# The change in volume per atom and maximum atomic spin moment of point defects in crystals that contain aluminium

This table gives calculated change in volume per atom and maximum atomic spin moment for 10 point defects in crystals that contain aluminium. The method is PBEsol, and the program is VASP.

| crystal | crystal structure | defect | change in volume (%) | max. spin moment of an atom (μB) |
|---|---|---|---|---|
| Ti3AlCu6 | Amm2 | 16.7% Co | -2.11 | 0.00 |
| YAl3O6 | R3 | Cd-doped, cell of 40 atoms | -0.02 | 0.10 |
| TaAlCo2 | P4/mmm | 25% Cu | 2.18 | 0.12 |
| ScAl4InN6 | Cm | Pb-doped, cell of 36 atoms | 3.85 | 0.14 |
| Al5GaN6 | P31m | 20% Cd | 7.69 | 0.15 |
| GaAl3N4 | P3m1 | C-doped, +3% biaxial strain in the (0001) plane, cell of 32 atoms | 0.50 | 0.25 |
| La2AlGaO6 | I4/m | Zr-doped, cell of 40 atoms | -1.26 | 0.50 |
| MnAl | CsCl type | Cu-doped, cell of 32 atoms | -0.05 | 2.07 |
| AlFe2O4 | spinel | Ti-doped, cell of 28 atoms | 1.24 | 3.76 |
| Mg2Mn3AlSe8 | R-3m | Ga-doped, cell of 28 atoms | -0.58 | 3.78 |

The largest change in volume per atom belongs to Al5GaN6 with 20% Cd (7.69 %), the smallest change in volume per atom to Ti3AlCu6 with 16.7% Co (-2.11 %). No clear connection between the change in volume per atom and the maximum atomic spin moment appears among these crystals. A mean change in volume per atom of 4.01 % holds for the 3 crystals that contain nitrogen, against -0.09 % for the rest.